### The elastic constant C12, shear modulus and transverse speed of sound of crystals of space group P3m1

The table below lists the elastic constant C12, shear modulus and transverse speed of sound of 12 crystals of space group P3m1, calculated with MACE-MPA-0 in MACE.

| crystal | C12 (GPa) | shear modulus (GPa) | transverse speed of sound (km/s) |
|---|---|---|---|
| Al2GaB3As6 | 52.70 | 35.8 | 2.8 |
| Zr5Hf3N8 | 135.03 | 145.7 | 3.9 |
| NbMoN | 158.77 | 31.8 | 1.9 |
| Cu3Au3Sn5Sb | 65.46 | 17.3 | 1.3 |
| Zn8Se3S5 | 48.77 | 29.1 | 2.6 |
| TiNbVN3 | 161.83 | 123.8 | 4.3 |
| CoCu3Pt2 | 138.46 | 70.5 | 2.3 |
| In3CoCu | 68.26 | 38.0 | 2.1 |
| Ge2SnC3 | 96.42 | 68.4 | 3.4 |
| MnCoPd | 95.29 | 49.7 | 2.3 |
| MgZrN2 | 125.47 | 65.5 | 3.8 |
| ZrCrMoN3 | 163.40 | 73.3 | 3.1 |

A crystal with a higher transverse speed of sound usually also has a higher shear modulus, with some exceptions. One counterexample is Zn8Se3S5, whose transverse speed of sound of 2.6 km/s is higher than that of In3CoCu (2.1 km/s). Its shear modulus of 29.1 GPa is nevertheless lower than the 38.0 GPa found for In3CoCu. A mean transverse speed of sound of 1.9 km/s is found for the 3 crystals that contain copper, compared with 3.1 km/s for the rest.